The following 16 crystals of space group Cmcm were calculated with MACE-MPA-0 in MACE. The table gives their volume per atom, density and formation energy. The column for mean atomic mass is derived from the formula of each crystal and involves no calculation.

```
crystal  volume per atom (Å³)  density (g/cm³)  formation energy (eV/atom)  mean atomic mass (u)
Al2O3                     8.4             4.02                      -2.881                 20.39
Ti3O5                    11.7             3.97                      -3.110                 27.95
MgAs2O5                  12.3             4.30                      -1.579                 31.77
MgSb2O5                  14.4             5.01                      -1.727                 43.48
SrZrO3                   14.4             5.23                      -3.398                 45.37
LiTaO3                   14.8             5.30                      -2.708                 47.18
NiMo3B3                  10.3             8.74                      -0.500                 54.14
MgBi2O5                  16.2             6.69                      -1.529                 65.28
TaSbS5                   35.8             3.07                      -0.102                 66.14
Fe2CoRh                  12.7             8.92                      -0.030                 68.38
TaSi2                    14.5             9.03                      -0.354                 79.04
CaSn                     30.7             4.30                      -0.664                 79.39
Ni2AuSn                  14.8            12.12                      -0.106                108.27
CsSnI3                   47.7             4.40                      -1.102                126.46
ZrPt                     19.4            12.28                      -1.078                143.15
Ta3Mo                    17.5            15.13                      -0.080                159.70
```

At 47.7 Å³, the volume per atom of CsSnI3 is the largest in the set. The volume per atom of Al2O3, 8.4 Å³, is the smallest. There is a positive tendency: where the volume per atom is larger, the mean atomic mass is usually higher. LiTaO3 is an exception to this: its volume per atom is larger than that of Fe2CoRh (14.8 Å³ against 12.7 Å³), yet its mean atomic mass is lower (47.18 u against 68.38 u). Moving down the group in MgAs2O5 12.3 Å³, MgSb2O5 14.4 Å³, MgBi2O5 16.2 Å³, the volume per atom grows steadily. Of the crystals listed, 3 contain tin. Their mean volume per atom is 31.1 Å³, while the others average 15.6 Å³.